# Transverse speed of sound and band gap for a set of crystals that contain oxygen

The table lists 9 crystals that contain oxygen with their transverse speed of sound and band gap. We calculate all values with revPBE in the unnamed code.

| crystal | structure | transverse speed of sound (km/s) | band gap (eV) |
|---|---|---|---|
| AlSbO3 | cubic perovskite | 4.2 | 1.16 |
| ScAlO3 | cubic perovskite | 5.6 | 1.44 |
| AlRuO3 | cubic perovskite | 3.9 | 0.00 |
| AlBiO3 | cubic perovskite | 3.6 | 1.50 |
| Li3Al2GaO6 | C2/m | 4.7 | 4.83 |
| TaAlPb2O6 | Fm-3m | 3.0 | 2.80 |
| BaBe3O4 | P-62c | 4.2 | 4.47 |
| BaTaAlPbO6 | F-43m | 3.2 | 3.38 |
| Li3AlGa2O6 | C2/m | 4.1 | 4.14 |

The transverse speed of sound of ScAlO3 is 5.6 km/s. This is the highest value here. The lowest value belongs to TaAlPb2O6, at 3.0 km/s. The transverse speed of sound neither rises nor falls in any clear way with the band gap here.